**Electron affinity, band gap and surface energy computed for films that contain germanium**

The table below gives the electron affinity, band gap and surface energy of 10 films that contain germanium. All values come from PBEsol calculations carried out in VASP.

```json
[
  {"crystal": "AuGe2SbTe5(11-20)", "crystal structure": "P3m1", "film": "4.2 Å", "electron affinity (eV)": 3.91, "band gap (eV)": 0.4, "surface energy (J/m²)": 0.2},
  {"crystal": "Si2GeN4(010)", "crystal structure": "P2_1/m", "film": "4.5 Å", "electron affinity (eV)": 5.24, "band gap (eV)": 0.7, "surface energy (J/m²)": 2.8},
  {"crystal": "Ge2Sb2Te5(100)", "crystal structure": "P-1", "film": "10.2 Å", "electron affinity (eV)": 4.33, "band gap (eV)": 0.2, "surface energy (J/m²)": 0.2},
  {"crystal": "MgGeN2(010)", "crystal structure": "Pna2_1", "film": "9.9 Å", "electron affinity (eV)": 3.36, "band gap (eV)": 2.2, "surface energy (J/m²)": 1.8},
  {"crystal": "ZrGeO4(100)", "crystal structure": "I-4m2", "film": "7.6 Å", "electron affinity (eV)": 3.88, "band gap (eV)": 2.8, "surface energy (J/m²)": 0.9},
  {"crystal": "TiGeO4(100)", "crystal structure": "Cmmm", "film": "9.6 Å", "electron affinity (eV)": 6.41, "band gap (eV)": 1.1, "surface energy (J/m²)": 0.8},
  {"crystal": "SiGeN2O(001)", "crystal structure": "P2_1", "film": "19.2 Å", "electron affinity (eV)": 3.75, "band gap (eV)": 2.8, "surface energy (J/m²)": 1.6},
  {"crystal": "BeGeAsP(11-20)", "crystal structure": "R3m", "film": "3.8 Å", "electron affinity (eV)": 4.45, "band gap (eV)": 1.1, "surface energy (J/m²)": 0.7},
  {"crystal": "GeSn4Te5(11-20)", "crystal structure": "R-3m", "film": "4.4 Å", "electron affinity (eV)": 3.88, "band gap (eV)": 0.5, "surface energy (J/m²)": 0.3},
  {"crystal": "GeSnO4(001)", "crystal structure": "I4_1/a", "film": "5.4 Å", "electron affinity (eV)": 6.39, "band gap (eV)": 1.4, "surface energy (J/m²)": 0.8}
]
```

Averaged over the 3 crystals that contain tellurium, the band gap is 0.4 eV. For the rest of the table it is 1.7 eV. A higher surface energy tends to go with a larger band gap in this table. One exception concerns Si2GeN4(010) and ZrGeO4(100): Si2GeN4(010) has the higher surface energy, 2.8 J/m² compared with 0.9 J/m², but its band gap, 0.7 eV, is smaller than the 2.8 eV of ZrGeO4(100).